## A data brief on films that contain copper: surface energy and mean nearest-neighbour distance

For 11 films that contain copper, the surface energy and mean nearest-neighbour distance were calculated with PET-MAD-S 1.6, using UPET 0.3.1, and are listed in the table.

| crystal | crystal structure | film | surface energy (J/m²) | mean nearest-neighbour distance (Å) |
|---|---|---|---|---|
| Zr2Hf2CuAu(100) | C2/m | 22.5 Å | 2.5 | 2.855 |
| CuPt(11-20) | WC type | 6.8 Å | 2.0 | 2.545 |
| Cu3Pt(311) | Cu3Au type | 5.5 Å | 2.0 | 2.510 |
| LaCu2Si2(100) | I4/mmm | 8.2 Å | 1.4 | 2.499 |
| LiCdCu2(10-10) | P6_3/mmc | 11.0 Å | 1.3 | 2.500 |
| InCuO2(11-20) | R-3m | 8.3 Å | 1.1 | 1.898 |
| SrGaCu2(11-20) | R-3m | 8.4 Å | 1.1 | 2.582 |
| CdCu2GeSe4(100) | I-42m | 11.5 Å | 0.7 | 2.368 |
| GaCuS2(110) | I-42d | 7.6 Å | 0.6 | 2.231 |
| CuSbS2(100) | Pnma | 12.0 Å | 0.5 | 2.340 |
| LaCuSO(11-20) | P-6m2 | 4.0 Å | 0.4 | 2.149 |

At 2.5 J/m², the surface energy of Zr2Hf2CuAu(100) is the highest in the set. At the other end is LaCuSO(11-20), with 0.4 J/m². Crystals with a higher surface energy tend to have a larger mean nearest-neighbour distance as well. For InCuO2(11-20) and CuSbS2(100), the relation is reversed. The surface energy of InCuO2(11-20) is higher (1.1 J/m² against 0.5 J/m²), but its mean nearest-neighbour distance is smaller (1.898 Å against 2.340 Å). Taking only the 3 crystals that contain sulfur, the surface energy averages 0.5 J/m². The remaining crystals average 1.5 J/m².